## Change in volume per atom and density of states near the Fermi level of carbon-doped crystals

Here we give the change in volume per atom and density of states near the Fermi level of 10 carbon-doped crystals. The values come from PBEsol calculations in GPAW 26.7.0.

```
crystal  crystal structure                     defect  change in volume (%)  DOS within 0.4 eV of the Fermi level (states/eV per atom)
Ge                 diamond  C-doped, cell of 32 atoms                  -3.8                                                       0.05
SiP2                  Pa-3  C-doped, cell of 24 atoms                  -3.2                                                       0.18
In3AsP2              P-3m1  C-doped, cell of 24 atoms                  -2.6                                                       0.45
YSc3B8              P6/mmm  C-doped, cell of 24 atoms                  -1.5                                                       0.29
Mn2B                I4/mcm  C-doped, cell of 24 atoms                  -0.4                                                       0.99
Mo5SiB2             I4/mcm  C-doped, cell of 32 atoms                  -0.4                                                       0.62
MoN                 P6_3mc  C-doped, cell of 32 atoms                   0.2                                                       0.43
HfN              rock salt  C-doped, cell of 32 atoms                   0.5                                                       0.29
ZrN              rock salt  C-doped, cell of 32 atoms                   0.5                                                       0.31
LuH2              fluorite  C-doped, cell of 24 atoms                   3.8                                                       0.16
```

For these crystals, the change in volume per atom and the density of states near the Fermi level do not seem to be related. The change in volume per atom ranges from -3.8 % for C-doped Ge to 3.8 % for C-doped LuH2.